We ran LDA calculations in GPAW 26.7.0 for 14 crystals that contain sulfur. The table shows the resulting density, volume per atom and minimum direct gap. The mean atomic mass was not computed. It is taken from each formula. Volumes from LDA are usually slightly smaller than measured ones. Densities are therefore slightly too high. Not all of these crystals may be possible to make. Some are known only from calculations.

```
crystal,structure,density (g/cm³),volume per atom (Å³),minimum direct gap (eV),mean atomic mass (u)
CdPbSeS,R3m,7.77,23.02,0.770,107.66
CdHgS2,P-4m2,6.47,24.21,0.159,94.28
ZnCdHgS3,Imm2,5.93,22.15,0.566,79.09
TaCu3Se2S2,Cmm2,6.11,20.16,2.065,74.21
HfSnS4,P-3m1,5.56,21.19,1.443,70.91
AlBiS3,R3c,5.40,20.41,1.746,66.43
Zn3SeS2,Cc,4.84,19.39,1.826,56.54
GaS,C2/m,4.08,20.71,1.613,50.89
GaBiSO6,P312,6.79,11.06,2.431,45.20
MgZn2S3,Imm2,3.55,19.57,2.472,41.87
ScAlGa2S6,R3,3.71,18.09,1.021,40.37
NaGaS2,I-42d,2.98,21.85,2.543,39.21
MgCu2SiS4,I-42m,3.59,17.80,1.741,38.47
TeSO6,R-3,5.78,9.19,1.799,31.96
```

The highest density is found for CdPbSeS (7.77 g/cm³), the lowest density for NaGaS2 (2.98 g/cm³). In most cases, the crystal with the higher density also has the higher mean atomic mass. The trend fails for GaBiSO6 and HfSnS4. GaBiSO6 has the higher density of the two, 6.79 g/cm³ against 5.56 g/cm³. Still, its mean atomic mass is lower, at 45.20 u against 70.91 u. For HfSnS4, the volume per atom is 21.19 Å³. For GaBiSO6, it is 11.06 Å³. Because density is mean atomic mass divided by volume per atom, this extra room makes HfSnS4 the less dense one despite its heavier atoms. Of the crystals, 3 contain cadmium. Their mean density is 6.72 g/cm³, against 4.76 g/cm³ for the others.